### Ionisation energy and mean nearest-neighbour distance in films with (010) faces that contain oxygen, computed values

The table lists 11 films with (010) faces that contain oxygen. For each one it gives the ionisation energy and mean nearest-neighbour distance. All values were calculated with r2SCAN in VASP.

\begin{tabular}{lrrrr}
\hline
crystal & crystal structure & film & ionisation energy (eV) & mean nearest-neighbour distance (Å) \\
\hline
ScOF(010) & P2\_1/c & 10.2 Å & 3.9 & 2.03 \\
TiSiO4(010) & Cmmm & 6.3 Å & 8.1 & 1.78 \\
Mg5ZnO6(010) & Cmmm & 12.7 Å & 4.5 & 2.09 \\
KTlO(010) & C2/m & 3.6 Å & 4.3 & 2.44 \\
LaLuO3(010) & P2\_1/m & 5.6 Å & 3.9 & 2.18 \\
TaVO5(010) & P2\_1/m & 9.3 Å & 6.7 & 1.79 \\
NbVO5(010) & Cm & 5.6 Å & 6.8 & 1.74 \\
KClO3(010) & P2\_1/m & 5.6 Å & 7.2 & 1.72 \\
YNbO4(010) & Imm2 & 13.2 Å & 6.9 & 1.93 \\
CsO(010) & Immm & 9.5 Å & 2.4 & 2.21 \\
Au2O3(010) & Fdd2 & 9.6 Å & 6.7 & 1.98 \\
\hline
\end{tabular}

The mean nearest-neighbour distance spans from 1.72 Å for KClO3(010) to 2.44 Å for KTlO(010). Crystals with a larger mean nearest-neighbour distance tend to have a lower ionisation energy. The trend is not strict. For KTlO(010) the mean nearest-neighbour distance is 2.44 Å, for ScOF(010) it is 2.03 Å. So KTlO(010) has the larger mean nearest-neighbour distance. But the ionisation energy of KTlO(010) (4.3 eV) is higher than that of ScOF(010) (3.9 eV).